Calculations with PBEsol in GPAW gave the minimum direct gaps shown here. The set covers 18 crystals that contain silicon. Before these calculations, the geometries were relaxed with r2SCAN. Mean atomic mass comes from the formula, not from the calculations.

```json
[
  {"crystal": "Y2Si2S7 (C2/m)", "minimum direct gap (eV)": 1.7, "mean atomic mass (u)": 42},
  {"crystal": "SiO2 (I-42d)", "minimum direct gap (eV)": 6.8, "mean atomic mass (u)": 20},
  {"crystal": "Ti5SiN8 (F-43m)", "minimum direct gap (eV)": 0.4, "mean atomic mass (u)": 27},
  {"crystal": "Zn2SiO4 (I-42d)", "minimum direct gap (eV)": 2.8, "mean atomic mass (u)": 32},
  {"crystal": "Mg3ZnSi2Sn2O12 (P1)", "minimum direct gap (eV)": 2.4, "mean atomic mass (u)": 31},
  {"crystal": "NbAlSi2O8 (I-4m2)", "minimum direct gap (eV)": 3.5, "mean atomic mass (u)": 25},
  {"crystal": "SnSiO4 (C222_1)", "minimum direct gap (eV)": 3.1, "mean atomic mass (u)": 35},
  {"crystal": "ZrSi2GeO8 (Pm)", "minimum direct gap (eV)": 1.2, "mean atomic mass (u)": 29},
  {"crystal": "Zr3Si5C8 (P-4)", "minimum direct gap (eV)": 0.3, "mean atomic mass (u)": 32},
  {"crystal": "SiO2 (C222_1)", "minimum direct gap (eV)": 6.4, "mean atomic mass (u)": 20},
  {"crystal": "SnSiO4 (P-42_1m)", "minimum direct gap (eV)": 1.8, "mean atomic mass (u)": 35},
  {"crystal": "ScNbSi2O8 (I-4m2)", "minimum direct gap (eV)": 3.1, "mean atomic mass (u)": 27},
  {"crystal": "ZrSiPb2O6 (Amm2)", "minimum direct gap (eV)": 2.2, "mean atomic mass (u)": 63},
  {"crystal": "Al2SiO5 (Pnma)", "minimum direct gap (eV)": 5.2, "mean atomic mass (u)": 20},
  {"crystal": "Si5Sn3 (P-43m)", "minimum direct gap (eV)": 0.5, "mean atomic mass (u)": 62},
  {"crystal": "MgSiP2O8 (Amm2)", "minimum direct gap (eV)": 3.5, "mean atomic mass (u)": 20},
  {"crystal": "Si5Sn (Imm2)", "minimum direct gap (eV)": 0.6, "mean atomic mass (u)": 43},
  {"crystal": "SiGeP2O (P2_1)", "minimum direct gap (eV)": 1.5, "mean atomic mass (u)": 36}
]
```

The minimum direct gap spans from 0.3 eV for Zr3Si5C8 to 6.8 eV for SiO2 (I-42d). In most cases, where the mean atomic mass is higher, the minimum direct gap is smaller. The trend fails for ZrSiPb2O6 against Zr3Si5C8. Mean atomic mass: 63 u and 32 u. Minimum direct gap: 2.2 eV and 0.3 eV. The minimum direct gap of ZrSiPb2O6 is larger despite the higher mean atomic mass.